Using PBEsol in SIESTA, we calculated the transverse speed of sound and formation energy of 7 crystals of three elements, which the table below summarizes.

\begin{tabular}{lrrr}
\hline
crystal & structure & transverse speed of sound (km/s) & formation energy (eV/atom) \\
\hline
LiCuPd & Imma & 2.71 & -0.157 \\
BaHg2P2 & P-3m1 & 1.76 & -0.568 \\
Cs3As2Cl9 & P-3m1 & 1.79 & -1.663 \\
ScInN2 & P-4m2 & 2.88 & -1.047 \\
Hf2SiN4 & spinel & 4.02 & -1.603 \\
Li2AlRu & F-43m & 3.06 & -0.120 \\
K4SnP2 & R-3m & 1.84 & -0.197 \\
\hline
\end{tabular}

Across these crystals, the formation energy does not follow the transverse speed of sound in any clear way. BaHg2P2 and Cs3As2Cl9 have nearly the same transverse speed of sound (1.76 km/s and 1.79 km/s) but clearly different values of the formation energy (-0.568 eV/atom and -1.663 eV/atom).